The table lists 7 films with (111) faces with their work function and density of states near the Fermi level. Every value comes from my PBE calculations in GPAW.

| crystal | crystal structure | film | work function (eV) | DOS within 0.2 eV of the Fermi level (states/eV per atom) |
|---|---|---|---|---|
| Al2Pd(111) | antifluorite | 6.9 Å | 4.2 | 0.465 |
| TiH2(111) | fluorite | 12.8 Å | 4.1 | 0.717 |
| LaScPt6(111) | – | 9 Å, La at the surface | 3.0 | 0.893 |
| Ni3Si(111) | Cu3Au type | 6.1 Å | 4.9 | 1.046 |
| Ta(111) | bcc | 16.3 Å | 3.9 | 1.262 |
| Ni(111) | fcc | 12.2 Å | 5.1 | 1.752 |
| CeSn3(111) | Cu3Au type | 8.2 Å | 3.9 | 2.054 |

I can't find any clear relation between work function and density of states near the Fermi level in this table. I get the highest density of states near the Fermi level for CeSn3(111) (2.054 states/eV per atom) and the lowest density of states near the Fermi level for Al2Pd(111) (0.465 states/eV per atom).